### Crystals that contain carbon compared by densities of states near the Fermi level

Here we compare densities of states near the Fermi level for 13 crystals that contain carbon. The values come from calculations with mBEEF, run in VASP. Each crystal structure was first relaxed with r2SCAN, then used in these calculations. Mean atomic mass needs no calculation. The formula alone gives it.

```
crystal   structure  DOS within 0.2 eV of the Fermi level (states/eV per atom)  mean atomic mass (u)
Ge3Pb2C        P3m1                                                       0.19                   107
Ta2CN        Cmc2_1                                                       0.49                    97
Hf3CN2        P-3m1                                                       0.26                    96
TaNb2WC2       P3m1                                                       0.34                    96
Ge3Sn2C        P3m1                                                       0.08                    78
GaMo2C     P6_3/mmc                                                       0.53                    68
Zr3CN2        P-3m1                                                       0.29                    52
NbV2C          Cmcm                                                       0.47                    52
ZrV2C          Cmcm                                                       0.74                    51
Si2Ge3C        P3m1                                                       0.07                    48
TiV2C          Cmcm                                                       0.69                    40
Ti3CN2        P-3m1                                                       0.37                    31
Si3C           Fmm2                                                       0.05                    24
```

Compare the two ends. ZrV2C shows the highest density of states near the Fermi level, 0.74 states/eV per atom. Si3C shows the lowest density of states near the Fermi level, 0.05 states/eV per atom. Compare mean atomic mass with density of states near the Fermi level. No clear pattern emerges in this table.

Compare Zr3CN2 with ZrV2C. Their mean atomic mass values, 52 u and 51 u, nearly match. Their density of states near the Fermi level values, 0.29 states/eV per atom and 0.74 states/eV per atom, clearly do not. Here is a group series: Ti3CN2 0.37 states/eV per atom, Zr3CN2 0.29 states/eV per atom, Hf3CN2 0.26 states/eV per atom. The density of states near the Fermi level decreases from each crystal to the next. Group the crystals by whether they contain vanadium. There are 3 that do, with a mean density of states near the Fermi level of 0.63 states/eV per atom. The others have a mean of 0.27 states/eV per atom.